Here we compare 13 films that contain cobalt by their density of states near the Fermi level, maximum atomic spin moment and work function. All values come from calculations with r2SCAN in the unnamed plane-wave code. Before these calculations, the crystal structures were relaxed with PBE.

| crystal | crystal structure | film | DOS within 0.2 eV of the Fermi level (states/eV per atom) | max. spin moment of an atom (μB) | work function (eV) |
|---|---|---|---|---|---|
| Fe3Co2(0001) | R-3m | 12.3 Å | 0.5 | 2.882 | 4.4 |
| FeCo(100) | Cmmm | 7.1 Å | 0.6 | 3.180 | 3.8 |
| Fe7Co2C3(100) | – | 8 Å, Co at the surface | 0.6 | 2.952 | 4.1 |
| Fe3CoB2(110) | Fmm2 | 3.6 Å | 0.6 | 2.790 | 4.1 |
| CoAg(11-20) | R-3m | 9.5 Å | 0.6 | 2.065 | 4.1 |
| FeCoPd2(110) | Pmmm | 6.6 Å | 0.6 | 3.383 | 4.7 |
| Fe3Co(010) | Cmmm | 4.0 Å | 0.7 | 2.996 | 4.8 |
| Fe2Co5(100) | – | 8 Å, Fe at the surface | 0.7 | 3.157 | 4.2 |
| Fe2CoPt(010) | Immm | 4.3 Å | 0.8 | 3.228 | 5.0 |
| Fe3CoNiPt(010) | Amm2 | 7.4 Å | 0.9 | 3.256 | 4.6 |
| CoRh(10-10) | R-3m | 6.1 Å | 1.0 | 2.247 | 4.6 |
| Co2Ni(110) | – | 8 Å, Ni at the surface | 1.0 | 1.976 | 4.5 |
| CoPt(110) | P4/mmm | 7.6 Å | 1.0 | 2.274 | 5.0 |

The smallest maximum atomic spin moment belongs to Co2Ni(110) (1.976 μB), the largest maximum atomic spin moment to FeCoPd2(110) (3.383 μB). We find no clear pattern between the maximum atomic spin moment and the density of states near the Fermi level in these crystals.